## Mean nearest-neighbour distance, effective electron mass and minimum direct gap of crystals that contain hafnium

We calculate the mean nearest-neighbour distance, effective electron mass and minimum direct gap of 7 crystals that contain hafnium with PBEsol, using VASP, and collect the results below. Unlike the other columns, the mean atomic mass follows from the formula rather than from the calculations.

```
crystal	structure	mean nearest-neighbour distance (Å)	electron mass (mₑ)	mean atomic mass (u)	minimum direct gap (eV)
HfSi2N4	Imma	1.8654	0.351	41.5	0.5
HfSiO4	R-3m	1.9562	0.840	45.1	1.7
Mg2HfSnO6	I4/m	2.0776	0.300	44.2	2.2
KLaHfO4	P4/nmm	2.1592	1.097	60.1	3.5
HfAg4Se2S2	P-42_1m	2.5020	0.260	92.4	1.2
Zr3HfS8	Pmm2	2.5275	0.240	59.1	0.8
BaHfS3	P3m1	2.6424	0.776	82.4	1.6
```

BaHfS3 has the largest mean nearest-neighbour distance in the table, at 2.6424 Å, and HfSi2N4 the smallest, at 1.8654 Å. The mean nearest-neighbour distance and the mean atomic mass mostly increase together across the table.

One exception is Mg2HfSnO6 compared with HfSiO4. Its mean nearest-neighbour distance is larger (2.0776 Å against 1.9562 Å), while its mean atomic mass is lower (44.2 u against 45.1 u). HfAg4Se2S2 and Zr3HfS8 have nearly the same mean nearest-neighbour distance, 2.5020 Å and 2.5275 Å, but clearly different mean atomic masses, 92.4 u and 59.1 u.